The data set covers 13 crystals that contain vanadium. For each of them the table gives the formation energy and density, calculated with PBEsol in VASP 6.6.1.

| crystal | formation energy (eV/atom) | density (g/cm³) |
|---|---|---|
| VMn2 (P6_3/mmc) | -0.16 | 7.8 |
| HfVRe (Imma) | -0.41 | 14.2 |
| Ta3VC4 (Pm-3m) | -0.60 | 12.7 |
| V10SiPbB4 (I422) | -0.48 | 7.0 |
| SrCaVO4 (I4mm) | -2.89 | 4.7 |
| Zr2Ti2VN5 (R3m) | -1.75 | 6.5 |
| NbVO5 (Cm) | -2.53 | 4.1 |
| V2GeO (Cmmm) | -0.84 | 6.5 |
| V3MoO6 (R3) | -2.23 | 5.9 |
| LiVPO5 (C2/m) | -2.36 | 2.6 |
| V3WAs4 (P-3m1) | -0.38 | 8.8 |
| TaVCN (P-6) | -0.66 | 10.2 |
| K2VAgS4 (Fddd) | -0.96 | 3.0 |

The formation energy ranges from -2.89 eV/atom for SrCaVO4 up to -0.16 eV/atom for VMn2. I see a tendency for crystals with a higher formation energy to have a higher density too, with some exceptions. This does not hold for VMn2 and Ta3VC4: VMn2 has the higher formation energy of the two, -0.16 eV/atom against -0.60 eV/atom, and still the lower density, 7.8 g/cm³ against 12.7 g/cm³. The mean formation energy comes to -2.17 eV/atom over the 5 crystals that contain oxygen, and to -0.68 eV/atom over all others. Whether each of these crystals can be made is not something these calculations can tell. A few exist only on paper.